### Formation energy, Debye temperature and estimated Vickers hardness of crystals of space group P3m1

The formation energy, Debye temperature and estimated Vickers hardness shown here for 10 crystals of space group P3m1 were obtained by calculation, with PBEsol as the method and GPAW 26.7.0 as the program.

\begin{tabular}{lrrr}
\hline
crystal & formation energy (eV/atom) & elastic Debye temperature (K) & estimated Vickers hardness (GPa) \\
\hline
AlGa5As6 & -0.329 & 336 & 6.27 \\
Al2InSb3 & -0.096 & 247 & 3.95 \\
AlIn2AsP2 & -0.295 & 316 & 5.14 \\
Ge7C & 0.347 & 362 & 7.17 \\
Al3Ga3SbAs5 & -0.321 & 328 & 5.58 \\
Al2SbAs & -0.236 & 317 & 4.85 \\
AlInSbP & -0.192 & 281 & 4.41 \\
SiGe & 0.025 & 448 & 8.38 \\
InAlSb2 & -0.086 & 233 & 3.77 \\
AlIn2Sb3 & -0.086 & 220 & 3.57 \\
\hline
\end{tabular}

No crystal in the table exceeds SiGe in Debye temperature, which reaches 448 K there, and none falls below AlIn2Sb3, at 220 K. As a rule, though not a strict one, the crystals with a higher Debye temperature are also those with a higher estimated Vickers hardness. One exception is Al2SbAs compared with AlIn2AsP2. Although the Debye temperature of Al2SbAs is higher, at 317 K against 316 K, its estimated Vickers hardness of 4.85 GPa is lower than the 5.14 GPa of AlIn2AsP2. Among the crystals, 5 contain indium. Their mean Debye temperature is 259 K, whereas that of the others is 358 K.